### Selected crystals that contain arsenic and their calculated mean nearest-neighbour distance and density

This table gives calculated values of the mean nearest-neighbour distance and density for 12 crystals that contain arsenic. The calculations used PET-OMAD-S+D3(BJ) and were carried out in UPET. The mean atomic mass follows from the formula of each compound and is included for reference, not as a calculated result.

```json
[
  {"crystal": "B2SbAs (P-4m2)", "mean nearest-neighbour distance (Å)": 2.12, "density (g/cm³)": 5.95, "mean atomic mass (u)": 54.58},
  {"crystal": "Al4In2As3P3 (Cm)", "mean nearest-neighbour distance (Å)": 2.41, "density (g/cm³)": 4.02, "mean atomic mass (u)": 54.60},
  {"crystal": "GaAlAs2 (P3m1)", "mean nearest-neighbour distance (Å)": 2.43, "density (g/cm³)": 4.62, "mean atomic mass (u)": 61.64},
  {"crystal": "Al5In2As6P (Cm)", "mean nearest-neighbour distance (Å)": 2.43, "density (g/cm³)": 4.32, "mean atomic mass (u)": 60.36},
  {"crystal": "AlAs (zinc blende)", "mean nearest-neighbour distance (Å)": 2.44, "density (g/cm³)": 3.80, "mean atomic mass (u)": 50.95},
  {"crystal": "Ga4In4As7P (Pm)", "mean nearest-neighbour distance (Å)": 2.46, "density (g/cm³)": 5.55, "mean atomic mass (u)": 80.85},
  {"crystal": "GaInSbAs (P3m1)", "mean nearest-neighbour distance (Å)": 2.53, "density (g/cm³)": 5.77, "mean atomic mass (u)": 95.31},
  {"crystal": "Al4Sb3As (Pmm2)", "mean nearest-neighbour distance (Å)": 2.54, "density (g/cm³)": 4.28, "mean atomic mass (u)": 68.52},
  {"crystal": "CaZn2As2 (P-3m1)", "mean nearest-neighbour distance (Å)": 2.56, "density (g/cm³)": 5.48, "mean atomic mass (u)": 64.14},
  {"crystal": "BaZn2As2 (Pnma)", "mean nearest-neighbour distance (Å)": 2.61, "density (g/cm³)": 6.44, "mean atomic mass (u)": 83.59},
  {"crystal": "In2SbAs (P3m1)", "mean nearest-neighbour distance (Å)": 2.66, "density (g/cm³)": 5.84, "mean atomic mass (u)": 106.58},
  {"crystal": "BiSb6AsSe12 (Pm)", "mean nearest-neighbour distance (Å)": 2.76, "density (g/cm³)": 6.62, "mean atomic mass (u)": 98.11}
]
```

As a rule, though with some deviations, the crystals whose mean nearest-neighbour distance is larger are also those whose mean atomic mass is higher. A counterexample is provided by AlAs and Al4In2As3P3. With a mean nearest-neighbour distance of 2.44 Å, AlAs exceeds the 2.41 Å of Al4In2As3P3 in this respect, yet its mean atomic mass is lower: 50.95 u, as opposed to 54.60 u for Al4In2As3P3.

Although the mean nearest-neighbour distance of AlAs (2.44 Å) is close to that of Ga4In4As7P (2.46 Å), the two crystals differ markedly in mean atomic mass: 50.95 u against 80.85 u. Among the crystals in the table, BiSb6AsSe12 has the largest mean nearest-neighbour distance, at 2.76 Å, and B2SbAs has the smallest mean nearest-neighbour distance, at 2.12 Å.